Entries: 9 crystals of space group C2/m. Columns: density and volume per atom, as calculated with CHGNet 0.3.0 in the chgnet package. The atomic mass column is taken from the formula and was not calculated.

| crystal | mean atomic mass (u) | density (g/cm³) | volume per atom (Å³) |
|---|---|---|---|
| NaTi2BiO6 | 42.37 | 4.42 | 15.93 |
| Al3Ir | 68.29 | 7.63 | 14.85 |
| In2O3 | 55.53 | 6.69 | 13.79 |
| W2MoSi6 | 70.24 | 8.55 | 13.64 |
| BaGeP2O8 | 33.33 | 4.06 | 13.63 |
| Zr3HfO8 | 48.35 | 6.09 | 13.18 |
| In2Si2O7 | 36.16 | 4.85 | 12.38 |
| Ge3SnO8 | 38.72 | 6.16 | 10.43 |
| Ti3SiO8 | 24.97 | 4.17 | 9.96 |

In most cases a higher mean atomic mass comes with a higher density. NaTi2BiO6 and In2Si2O7 run against this: NaTi2BiO6 has the higher mean atomic mass (42.37 u against 36.16 u), yet its density is lower, 4.42 g/cm³ against 4.85 g/cm³. Although the atoms of NaTi2BiO6 are heavier than those of In2Si2O7, each takes up 15.93 Å³ against 12.38 Å³. Since density is mean atomic mass divided by volume per atom, that is the full reason NaTi2BiO6 is less dense. The density is highest for W2MoSi6 and lowest for BaGeP2O8, at 8.55 g/cm³ and 4.06 g/cm³.